For 10 crystals of space group C2/m, I calculated the band gaps with PBEsol, using SIESTA. The values are collected below. These values refer to structures relaxed beforehand with r2SCAN. For clarity, the mean atomic mass is derived from the formula and is not a calculated result.

```
crystal,band gap (eV),mean atomic mass (u)
TiO2,2.737,26.62
Mg2As2O7,3.318,28.22
NbCuO3,1.137,40.89
ZrHfSn2S8,0.243,63.63
Ge8TeSe7,0.000,78.84
Se,0.000,78.97
NbWSi2Ge2,0.000,79.70
Ru2Mo,0.000,99.36
Sn8TeSe7,0.000,101.88
Pb8TeSe7,0.342,146.12
```

There is a general tendency for the band gap to be smaller in crystals whose mean atomic mass is higher, with some departures. One departure from the trend: Pb8TeSe7 has a higher mean atomic mass than Ge8TeSe7 (146.12 u versus 78.84 u), while its band gap is larger (0.342 eV versus 0.000 eV). A mean band gap of 2.397 eV is found for the 3 crystals that contain oxygen, compared with 0.084 eV for the remainder.